## Crystals of three elements: density of states near the Fermi level, maximum atomic spin moment and degree of spin polarisation near the Fermi level

Here are 7 crystals of three elements, with their density of states near the Fermi level, maximum atomic spin moment and degree of spin polarisation near the Fermi level as calculated with PBEsol using Quantum ESPRESSO.

| crystal | DOS within 0.2 eV of the Fermi level (states/eV per atom) | max. spin moment of an atom (μB) | degree of spin polarisation (%) |
|---|---|---|---|
| Fe3Co3Pd (R3) | 0.836 | 2.654 | 62 |
| CoNiCu (C2/m) | 0.910 | 1.730 | 64 |
| MgCuO2 (R-3m) | 0.783 | 0.618 | 100 |
| Mn2CoSi (F-43m) | 0.749 | 2.446 | 97 |
| MnPtSn (P4_2/mmc) | 0.478 | 3.946 | 17 |
| GaFe2P (P2_1) | 0.804 | 1.068 | 69 |
| KFe2As2 (I4/mmm) | 0.834 | 0.837 | 66 |

MnPtSn tops the list for maximum atomic spin moment with 3.946 μB, while MgCuO2 comes last with 0.618 μB. By and large, the larger the maximum atomic spin moment, the lower the degree of spin polarisation near the Fermi level. Mn2CoSi and KFe2As2 go against this tendency. Mn2CoSi has the larger maximum atomic spin moment (2.446 μB against 0.837 μB), yet its degree of spin polarisation near the Fermi level is higher than that of KFe2As2: 97 % compared with 66 %.